**Crystals of space group R3m: minimum optical phonon frequency, formation energy and mean nearest-neighbour distance**

The minimum optical phonon frequency, formation energy and mean nearest-neighbour distance shown here for 11 crystals of space group R3m are calculated values. SIESTA was used, with LDA as the method. Mean atomic masses are taken from the formulas and are not results of the calculations.

| crystal | min. optical phonon at Γ (cm⁻¹) | formation energy (eV/atom) | mean atomic mass (u) | mean nearest-neighbour distance (Å) |
|---|---|---|---|---|
| BiAsTe2Se | 50.0 | −0.17 | 123.61 | 2.93 |
| Sc2Te2Se | 61.4 | −1.39 | 84.82 | 2.75 |
| GaInTe2 | 38.2 | −0.28 | 109.94 | 2.67 |
| MgHgSe2 | 15.1 | −0.75 | 95.71 | 2.56 |
| WTeS | 151.8 | −0.49 | 114.50 | 2.52 |
| SiPbAs2 | 34.1 | 0.15 | 96.28 | 2.45 |
| Al2SbP | 70.7 | −0.30 | 51.67 | 2.44 |
| Nb3ReS8 | 132.7 | −1.28 | 60.12 | 2.40 |
| ZnHgS2 | 33.2 | −0.58 | 82.52 | 2.36 |
| CdZnS2 | 49.4 | −0.76 | 60.48 | 2.36 |
| NbBiC2 | 66.2 | 0.88 | 81.48 | 2.12 |

For WTeS, a minimum optical phonon frequency of 151.8 cm⁻¹ is calculated, which is the highest in the table. The lowest minimum optical phonon frequency is that of MgHgSe2, 15.1 cm⁻¹. The mean atomic mass cannot be told from the minimum optical phonon frequency here, since no clear relation between the two is found. Averaged over the 4 crystals that contain sulfur, the minimum optical phonon frequency is 91.8 cm⁻¹. For the remaining crystals, the average is 48.0 cm⁻¹.